To get a feel for how such data can be read, we start from a table of 8 crystals of space group I4/mmm. Their lattice parameter a, melting point and minimum optical phonon frequency were calculated with r2SCAN in VASP. A machine-learned potential gave a first melting point, which was then corrected to r2SCAN.

| crystal | a (Å) | melting point (K) | min. optical phonon at Γ (cm⁻¹) |
|---|---|---|---|
| TiAl3 | 3.82 | 1833 | 205.69 |
| WSi2 | 3.21 | 2282 | 264.23 |
| TaSi2 | 3.27 | 1946 | 270.13 |
| BaAl4 | 4.57 | 1308 | 73.90 |
| NbSi2 | 3.28 | 1795 | 257.20 |
| SrAl4 | 4.45 | 1331 | 63.80 |
| MoSi2 | 3.20 | 2240 | 279.45 |
| NbAl3 | 3.83 | 1894 | 175.05 |

Of all the crystals listed, WSi2 has the highest melting point (2282 K) and BaAl4 the lowest (1308 K). The melting point and the lattice parameter a generally move in opposite directions here: where the melting point is higher, the lattice parameter a is usually smaller. An exception can be found in NbAl3 and NbSi2. With 1894 K, NbAl3 has a higher melting point than NbSi2 with 1795 K, yet its lattice parameter a (3.83 Å) is larger than the lattice parameter a of NbSi2 (3.28 Å). Among the crystals listed, 4 contain silicon. Their melting point averages 2066 K, compared with 1592 K for the others.